Band gaps of crystals that contain lead

Below are band gaps for 13 crystals that contain lead. The values come from HSE06@PBE calculations run in GPAW 26.7.0. The crystal structures were relaxed beforehand with PBE. The mean atomic mass is not a calculated result. It follows from the formula.

```
crystal             structure  band gap (eV)  mean atomic mass (u)
SnPbTe2                P4/mmm           0.37                   145
Pb3TeSeS                 Imm2           0.70                   143
ZrPbTe3                  P4mm           0.70                   136
Cs2Pb2I3Cl3             P-4m2           2.45                   117
SrPbPI                   Pmm2           0.60                   113
Cs2GePbBr6             P4/mmm           1.61                   103
SnPbO2                   Imma           1.58                    89
HfPbO3       cubic perovskite           3.52                    87
LaTaPb2O6                  R3           3.41                    83
Cs2CdPbCl6             P4/mmm           2.88                    80
Cs2HgPbF6              P4/mmm           1.76                    79
NbInPb2O6                Amm2           3.92                    72
SrZr2PbO6              P4/mmm           4.45                    57
```

The band gap ranges from 0.37 eV for SnPbTe2 to 4.45 eV for SrZr2PbO6. Mean atomic mass and band gap tend to move in opposite directions. A higher mean atomic mass usually comes with a smaller band gap. The tendency does not always hold. For Cs2Pb2I3Cl3, the mean atomic mass is higher than for SnPbO2 (117 u against 89 u), and still its band gap is larger (2.45 eV against 1.58 eV). Of the crystals listed, 3 contain tellurium. For them the band gap averages 0.59 eV. The remaining crystals average 2.62 eV.